Table of elastic constant C13, Poisson's ratio, density and elastic constant C33 for crystals that contain oxygen

For 8 crystals that contain oxygen, we calculated the elastic constant C13, Poisson's ratio, density and elastic constant C33 with MACE-MPA-0 in MACE, and the results are listed in the table.

```
crystal             C13 (GPa)  Poisson's ratio  density (g/cm³)  C33 (GPa)
Th2AsIO2 (P4mm)         67.91            0.287             9.16        197
Ti2SnPb3O9 (P4mm)       49.80            0.292             7.41         54
La2MgSiO6 (R-3)         96.74            0.279             6.26        328
TiRuO4 (I4_1md)        173.68            0.346             5.43        323
ScGaCu2O4 (P-3m1)       89.39            0.344             5.11        347
Ca2CuSbO4 (P4/mmm)      26.73            0.324             4.83        111
YTiSO2 (P4/mmm)         61.64            0.334             4.55        165
Ca2ZnO3 (P-3m1)         71.06            0.354             4.22        242
```

If we sort the table by Poisson's ratio, Ca2ZnO3 comes out on top with 0.354 and La2MgSiO6 at the bottom with 0.279. Here Poisson's ratio and density tend to go in opposite directions: where the Poisson's ratio is higher, the density is mostly lower. The tendency does not hold everywhere. Take TiRuO4 and Ca2CuSbO4: TiRuO4 has the higher Poisson's ratio, 0.346 against 0.324, but its density of 5.43 g/cm³ is higher than the 4.83 g/cm³ of Ca2CuSbO4.